# Lattice parameter c and volume per atom of crystals of space group I4_1/a

Listed below are lattice parameter c and volume per atom of 10 crystals of space group I4_1/a. All values were calculated with SevenNet-0+D3(BJ) using SevenNet.

```
crystal,c (Å),volume per atom (Å³)
HfSiO4,10.408,9.690
LiLuF4,10.484,11.452
ZrSiO4,10.548,9.964
SnSiO4,10.654,9.909
GeSnO4,10.749,10.636
AgReO4,11.816,14.402
ZrHfS4,12.604,20.084
ZrHfSe4,13.125,23.028
CaWS4,14.360,23.279
BaWS4,15.655,27.461
```

Lattice parameter c and volume per atom tend to rise together in this table. SnSiO4 and LiLuF4 go against this tendency. The lattice parameter c of SnSiO4 is 10.654 Å and that of LiLuF4 is 10.484 Å, but the volume per atom of SnSiO4, 9.909 Å³, is smaller than that of LiLuF4, 11.452 Å³. Of all entries, BaWS4 has the largest volume per atom (27.461 Å³) and HfSiO4 the smallest (9.690 Å³).